Computed maximum lasting d-shell moment and maximum instantaneous d-shell moment for a set of crystals of space group Pm-3m

Calculations with PBEsol+DMFT in w2dynamics 1.1.5 on the bands of Quantum ESPRESSO 7.5 give the maximum lasting d-shell moment and maximum instantaneous d-shell moment of the 18 crystals of space group Pm-3m listed below. The geometries are those obtained by relaxing each crystal with r2SCAN. DMFT describes the paramagnet at 600 K.

| crystal | max. lasting moment of a d shell (μB) | max. instantaneous moment of a d shell (μB) |
|---|---|---|
| MgFe3O4 | 3.8 | 3.86 |
| Mn4Co8PbSb3 | 3.6 | 3.76 |
| MnAlCo2 | 3.4 | 3.62 |
| TiCr3N4 | 2.7 | 2.99 |
| Ti3CrN4 | 2.3 | 2.75 |
| Zr3VN4 | 2.5 | 2.75 |
| Hf3VN4 | 2.4 | 2.70 |
| HfV3N4 | 0.9 | 1.92 |
| TiV3N4 | 0.6 | 1.84 |
| Ta3MoC4 | 0.2 | 1.74 |
| TaV3C4 | 0.1 | 1.74 |
| Ta3NbB4 | 0.1 | 1.64 |
| TiAl3N4 | 0.2 | 1.45 |
| TiGa3N4 | 0.3 | 1.39 |
| Al8Pt7Ru | 0.2 | 1.38 |
| Ni3IrSi8 | 0.0 | 0.97 |
| MgCu3O4 | 0.9 | 0.96 |
| Mg3CuO4 | 0.9 | 0.96 |

As a rule, though not without exceptions, a larger maximum lasting d-shell moment goes with a larger maximum instantaneous d-shell moment in this table. Compare MgCu3O4 with TaV3C4: a larger maximum lasting d-shell moment for MgCu3O4 (0.9 μB against 0.1 μB) comes with a smaller maximum instantaneous d-shell moment (0.96 μB against 1.74 μB).